This table contains 10 point defects in crystals that contain copper. Their maximum shift of a host atom and defect formation energy were computed with LDA in the unnamed plane-wave code.

| crystal | crystal structure | defect | max. shift of a host atom (Å) | defect formation energy (eV) |
|---|---|---|---|---|
| Cu4Pt | R-3m | Cu vacancy (next to 9 Cu and 3 Pt), cell of 34 atoms | 0.03 | 1.3 |
| Cu3AuSn4 | C2 | Cu vacancy (site 2 of 3), cell of 31 atoms | 0.16 | 0.5 |
| Cu3Au4PdSn4 | C2/m | Pd-on-Cu antisite (site 1 of 3), cell of 36 atoms | 0.17 | -0.7 |
| Mg6CuSb | Amm2 | Cu-on-Sb antisite, cell of 32 atoms | 0.32 | 1.0 |
| Cu3Ag3Sn2 | Pmm2 | Sn vacancy (site 1 of 2), −0.75% biaxial strain in the (100) plane, cell of 31 atoms | 0.35 | 1.4 |
| CuGeAs | half-Heusler | N interstitial, cell of 25 atoms | 0.48 | 1.6 |
| Cu3Au3Sn2 | Amm2 | H interstitial, cell of 33 atoms | 0.54 | 0.5 |
| Cr2CuSe4 | spinel | N interstitial, cell of 29 atoms | 0.74 | 1.6 |
| GaCuGe2O6 | R3 | O vacancy (4-fold site), cell of 39 atoms | 0.76 | 3.9 |
| ZnCu2GeSe4 | I-4 | Se interstitial, cell of 33 atoms | 1.22 | 2.3 |

A larger maximum shift of a host atom is in general accompanied by a higher defect formation energy. One departure is seen for the H interstitial in Cu3Au3Sn2, whose maximum shift of a host atom of 0.54 Å is larger than the 0.03 Å of the Cu vacancy in Cu4Pt, while its defect formation energy of 0.5 eV is lower than the 1.3 eV of the Cu vacancy in Cu4Pt. The mean defect formation energy is 2.6 eV among the 3 crystals that contain germanium and 0.8 eV among the others.